Below are volume per atom and density of 13 crystals that contain nickel, calculated with MACE-MPA-0 using MACE. The mean atomic mass needs no calculation, just the formula.

<table>
<tr><th>crystal</th><th>structure</th><th>mean atomic mass (u)</th><th>volume per atom (Å³)</th><th>density (g/cm³)</th></tr>
<tr><td>Fe2CoNi9</td><td>Cmmm</td><td>58</td><td>11.101</td><td>8.71</td></tr>
<tr><td>Mg2Co3Ni3C2</td><td>Pmmm</td><td>43</td><td>10.861</td><td>6.51</td></tr>
<tr><td>NiBi4</td><td>P4/nbm</td><td>179</td><td>27.718</td><td>10.72</td></tr>
<tr><td>Al4Ni3Pt</td><td>P4/mmm</td><td>60</td><td>12.634</td><td>7.87</td></tr>
<tr><td>MnFe2CoNi8</td><td>P4/mmm</td><td>58</td><td>11.238</td><td>8.56</td></tr>
<tr><td>Ni4Mo</td><td>I4/m</td><td>66</td><td>11.766</td><td>9.34</td></tr>
<tr><td>ZnNi3N</td><td>Pm-3m</td><td>51</td><td>10.694</td><td>7.93</td></tr>
<tr><td>Al2Ni2CuPt</td><td>P-4m2</td><td>72</td><td>15.597</td><td>7.63</td></tr>
<tr><td>LuNi4Sn</td><td>F-43m</td><td>88</td><td>14.206</td><td>10.29</td></tr>
<tr><td>MnFe2Co3Ni2</td><td>Pmmm</td><td>58</td><td>11.389</td><td>8.40</td></tr>
<tr><td>Al2Ni2CuAg5</td><td>Pm</td><td>77</td><td>15.578</td><td>8.25</td></tr>
<tr><td>CoNi3Rh</td><td>Imm2</td><td>68</td><td>11.756</td><td>9.55</td></tr>
<tr><td>Hf2Ni</td><td>I4/mcm</td><td>139</td><td>18.010</td><td>12.78</td></tr>
</table>

The volume per atom and the mean atomic mass tend to move together: larger volume per atom, higher mean atomic mass. Al4Ni3Pt and CoNi3Rh go against this: Al4Ni3Pt has the larger volume per atom (12.634 Å³ vs 11.756 Å³), yet its mean atomic mass is lower (60 u vs 68 u). Averaged over the 5 crystals that contain cobalt, the volume per atom is 11.269 Å³, against 15.775 Å³ for the rest.